**Computed Grüneisen parameter and elastic constant C12 for crystals that contain germanium**

The table below gives the Grüneisen parameter and elastic constant C12 of 12 crystals that contain germanium. All values were obtained from PBEsol calculations carried out in VASP 6.6.1.

```
crystal,Grüneisen parameter at 300 K,C12 (GPa)
Ge3Sn (P-4m2),0.731,22.50
Ge2Sn (I4_1/amd),0.611,24.80
LiInGe (half-Heusler),1.315,27.36
Si7Ge (P-4m2),0.469,33.06
Li2ZnGe (F-43m),1.508,38.60
MgGeP2 (I-42d),0.372,51.08
Hf3Ge (Pm-3n),1.756,64.50
CaRu2Ge2 (I4/mmm),1.372,70.19
HfGeSe (P4/nmm),1.633,83.27
NiSiGe (half-Heusler),1.750,116.96
Ru4Si3Ge (R3),1.378,154.30
RuWGe2 (Heusler),3.221,171.14
```

The highest elastic constant C12 in the table is that of RuWGe2 (171.14 GPa), and the lowest is that of Ge3Sn (22.50 GPa). Broadly speaking, the elastic constant C12 follows the Grüneisen parameter: where one is larger, the other is usually higher. This tendency is not without exceptions. Hf3Ge has a larger Grüneisen parameter than Ru4Si3Ge (1.756 against 1.378), yet its elastic constant C12 is lower (64.50 GPa against 154.30 GPa). Averaged over the 3 crystals that contain ruthenium, the elastic constant C12 is 131.88 GPa. For the other crystals the mean is 51.35 GPa. Although their Grüneisen parameters are nearly equal, at 1.372 for CaRu2Ge2 and 1.378 for Ru4Si3Ge, the two crystals differ markedly in elastic constant C12: 70.19 GPa against 154.30 GPa.